## A table of point defects in crystals that contain gallium: distance to the site's neighbours, density of states near the Fermi level and change in volume per atom

The table below lists the distance to the site's neighbours, density of states near the Fermi level and change in volume per atom of 11 point defects in crystals that contain gallium, all calculated with PBEsol in GPAW.

| crystal | crystal structure | defect | mean distance to neighbours (Å) | DOS within 0.4 eV of the Fermi level (states/eV per atom) | change in volume (%) |
|---|---|---|---|---|---|
| TaNbGa6 | P4/mmm | Cd-doped, cell of 32 atoms | 2.84 | 0.2 | 1.09 |
| Ga3Pt2 | P-3m1 | 5.56% Sn | 2.91 | 0.2 | 1.40 |
| GaB2As3 | P3m1 | 25% Si | 2.37 | 0.2 | -0.66 |
| LiGaAg2 | Heusler | Si-doped, cell of 32 atoms | 2.67 | 0.3 | -0.39 |
| Ga2Cu | P4/mmm | Pb-doped, cell of 24 atoms | 2.85 | 0.3 | 3.67 |
| Li2GaAu | F-43m | 12.5% Pb | 2.83 | 0.3 | 2.81 |
| ZnAl2Ga2Pt | R3m | 12.5% Cd | 2.64 | 0.3 | 1.11 |
| Al2GaAs3 | Immm | 25% Si | 2.57 | 0.4 | -0.76 |
| MgGa3 | P6_3/mmc | Pb-doped, cell of 24 atoms | 3.11 | 0.4 | 3.55 |
| Cr3Ga | Pm-3n | 25% Ge | 2.54 | 0.7 | -0.20 |
| Nb3Ga | Pm-3n | Cd-doped, cell of 32 atoms | 2.93 | 1.2 | 0.90 |

The change in volume per atom spans the range from -0.76 % for Al2GaAs3 with 25% Si to 3.67 % for Pb-doped Ga2Cu. As a loose trend, the change in volume per atom is larger in those crystals whose distance to the site's neighbours is larger. The comparison of Cd-doped Nb3Ga with Li2GaAu with 12.5% Pb goes against the trend. With 2.93 Å to 2.83 Å, Cd-doped Nb3Ga has the larger distance to the site's neighbours, but with 0.90 % to 2.81 %, its change in volume per atom is the smaller of the two. The distance to the site's neighbours of Cd-doped TaNbGa6 (2.84 Å) is close to that of Pb-doped Ga2Cu (2.85 Å), but the change in volume per atom is not: 1.09 % for Cd-doped TaNbGa6, 3.67 % for Pb-doped Ga2Cu.